This entry collects 12 films with (110) faces. For each one, the work function and surface energy were calculated with PBEsol, and the runs were done in Quantum ESPRESSO 7.5.

| crystal | crystal structure | film | work function (eV) | surface energy (J/m²) |
|---|---|---|---|---|
| Ni2Mo(110) | Immm | 10.5 Å | 5.0 | 2.6 |
| AlRu(110) | CsCl type | 6.3 Å | 4.8 | 2.5 |
| Ta2V(110) | I4/mmm | 11.2 Å | 4.8 | 2.6 |
| AlPt(110) | P2_13 | 3.4 Å | 4.6 | 1.9 |
| NiH(110) | rock salt | 3.9 Å | 4.5 | 2.1 |
| TiSi(110) | rock salt | 8.9 Å | 4.5 | 2.2 |
| TiMnGa2(110) | Pmmm | 6.6 Å | 4.5 | 1.5 |
| ZrTaSi4(110) | F222 | 8.5 Å | 4.2 | 2.5 |
| MgAg(110) | CsCl type | 13.9 Å | 4.1 | 1.0 |
| LaSb2(110) | Cmce | 8.9 Å | 3.6 | 0.9 |
| HfTiC2(110) | P4/mmm | 4.5 Å | 3.5 | 1.9 |
| LaTe(110) | rock salt | 11.3 Å | 2.9 | 0.8 |

As a rough rule in this set, the larger the work function, the higher the surface energy, with some pairs breaking the pattern. Compare AlPt(110) with ZrTaSi4(110). The work function is 4.6 eV for AlPt(110) and 4.2 eV for ZrTaSi4(110), so AlPt(110) has the larger work function. Even so, its surface energy is lower: 1.9 J/m² against 2.5 J/m².